### The minimum optical phonon frequency, mean nearest-neighbour distance and maximum zone-centre phonon frequency without LO shift of crystals that contain hafnium

The following table summarises calculated minimum optical phonon frequency, mean nearest-neighbour distance and maximum zone-centre phonon frequency without LO shift for 17 crystals that contain hafnium, obtained with MACE-MPA-0 in MACE 0.3.16.

| crystal | min. optical phonon at Γ (cm⁻¹) | mean nearest-neighbour distance (Å) | max. phonon at Γ, no LO shift (cm⁻¹) |
|---|---|---|---|
| Hf3TaC4 (Pm-3m) | 130.35 | 2.2995 | 613 |
| HfCdB2O6 (R-3) | 115.81 | 1.5553 | 1167 |
| ZrHfSn2O8 (Pmmm) | 60.53 | 2.0978 | 740 |
| HfTiPb2O6 (Imm2) | 38.48 | 2.0500 | 766 |
| ZrHf2NbO8 (P-4m2) | -36.23 | 2.0594 | 656 |
| Hf3Al5 (Pmmm) | 98.44 | 2.8554 | 323 |
| Hf5MoC4 (P-3m1) | -33.28 | 2.2284 | 600 |
| Hf3WC4 (Pm-3m) | 122.65 | 2.2828 | 612 |
| HfTi2NbO8 (Pmmm) | -240.29 | 2.0182 | 740 |
| Hf2Nb2MoC5 (R-3m) | -60.78 | 2.2586 | 675 |
| YHfNO2 (Pmma) | -277.82 | 2.0976 | 913 |
| Hf2Nb3VN6 (P3m1) | 59.98 | 2.1833 | 513 |
| Zr3HfS8 (Pmmm) | -110.81 | 2.6983 | 291 |
| Hf5CrN6 (P4/mmm) | 55.76 | 2.1789 | 582 |
| HfNb5CN5 (P3m1) | -39.70 | 2.2137 | 523 |
| Hf4PtSi3 (Pm) | 78.54 | 2.5806 | 345 |
| ZrHf2NbN4 (Pmm2) | 58.82 | 2.2255 | 489 |

Among all entries, the largest mean nearest-neighbour distance is found for Hf3Al5 and the smallest mean nearest-neighbour distance for HfCdB2O6, with values of 2.8554 Å and 1.5553 Å respectively. In these crystals, a larger mean nearest-neighbour distance generally goes along with a lower maximum zone-centre phonon frequency without LO shift. The trend does not hold for every pair. For Hf3TaC4 the mean nearest-neighbour distance is 2.2995 Å, larger than the 2.1833 Å of Hf2Nb3VN6, but the maximum zone-centre phonon frequency without LO shift of Hf3TaC4 is 613 cm⁻¹, which is higher than the 513 cm⁻¹ found for Hf2Nb3VN6. A further exception is found in Hf2Nb2MoC5 and Hf5CrN6. With 2.2586 Å, Hf2Nb2MoC5 has a larger mean nearest-neighbour distance than Hf5CrN6, which has 2.1789 Å, but the maximum zone-centre phonon frequency without LO shift of Hf2Nb2MoC5, 675 cm⁻¹, is higher than the 582 cm⁻¹ of Hf5CrN6. Negative entries in the phonon frequencies listed here should be read as imaginary frequencies, and their presence means that the structure is not stable in the form considered.